### Crystals that contain antimony: maximum atomic spin moment, formation energy and volume per atom

The maximum atomic spin moment, formation energy and volume per atom of 11 crystals that contain antimony were computed with PBE in VASP. The table collects the results.

```
crystal,max. spin moment of an atom (μB),formation energy (eV/atom),volume per atom (Å³)
VSnSb (Fddd),0.00,-0.10,20.29
VCrNi3Sb4 (P6_3/mmc),1.45,-0.12,17.46
MnGeSb2TeSe4 (Cm),4.24,-0.20,27.14
NiPt2Sb2 (Ibam),0.00,-0.33,18.15
K6Na3MnSb4 (P6_3/mmc),3.70,-0.37,34.64
Hf10MnSb5 (I422),1.93,-0.44,21.11
Zr5CrSb2 (I4/mcm),0.00,-0.47,21.51
Ca5Cr2Sb6 (Pbam),3.16,-0.57,29.33
La4Ni6RhSb6 (Im-3m),0.00,-0.61,20.63
Mn2BiSbO6 (Cm),3.71,-1.43,13.08
BaSrVSbO6 (Pm),0.61,-2.28,17.54
```

The volume per atom shows no clear trend with the maximum atomic spin moment. K6Na3MnSb4 and Mn2BiSbO6 have nearly the same maximum atomic spin moment, 3.70 μB and 3.71 μB. Their volumes per atom differ clearly, 34.64 Å³ against 13.08 Å³.

Whether every crystal here can be made is not shown by calculations of this kind. Some of them exist only on paper.